The following values of band gaps for 11 crystals of two elements are calculated, not measured. The calculations used G0W0@r2SCAN as implemented in VASP. All structures used here had previously been relaxed with r2SCAN. Mean atomic masses are taken from the chemical formula rather than from the calculations.

| crystal | structure | band gap (eV) | mean atomic mass (u) |
|---|---|---|---|
| CdTe | wurtzite | 1.68 | 120 |
| PbS | zinc blende | 1.18 | 120 |
| ZnTe | zinc blende | 2.44 | 96 |
| PbS2 | I4/mcm | 0.66 | 90 |
| MgTe | zinc blende | 4.02 | 76 |
| CrBr2 | rutile | 2.54 | 71 |
| HfO2 | P2_1/c | 5.83 | 70 |
| GeC | wurtzite | 3.32 | 42 |
| BP | wurtzite | 1.82 | 21 |
| AlN | rock salt | 6.70 | 20 |
| MgO | rock salt | 7.64 | 20 |

Crystals with a larger band gap generally have a lower mean atomic mass, though not without exception. Compare MgTe and BP: the band gap is larger for MgTe (4.02 eV as opposed to 1.82 eV), yet the mean atomic mass of MgTe is higher, at 76 u against 21 u. The same departure is seen for CdTe relative to PbS2, where CdTe has the larger band gap (1.68 eV against 0.66 eV) and yet a mean atomic mass that is higher (120 u versus 90 u). MgO has the largest band gap in the table, at 7.64 eV, while PbS2 has the smallest, at 0.66 eV.